# Calculated band gap and density of crystals that contain barium

With PBE in VASP, the band gap and density were calculated for 8 crystals that contain barium, and the table collects the results.

```
crystal,structure,band gap (eV),density (g/cm³)
BaNaNbBiO6,F-43m,0.000,6.09
Ba2Hf2N3F3,P4mm,0.000,6.94
Ba4Se3S,Pm-3m,2.064,4.72
BaAlGeH,P3m1,0.746,4.56
BaSrHfSnO6,P4/n,3.785,7.20
BaTiO3,R-3,3.521,5.20
Ba2SrTi2SnO9,Cmmm,2.318,6.00
Ba3Mg2Hf3Bi10,Amm2,0.000,9.24
```

Across these crystals, the density gives no clear indication of the band gap. The density hardly separates BaNaNbBiO6 from Ba2SrTi2SnO9, at 6.09 g/cm³ and 6.00 g/cm³, while the band gap does, at 0.000 eV and 2.318 eV.

Densities calculated with PBE are usually slightly too low, since the volumes are slightly larger than measured.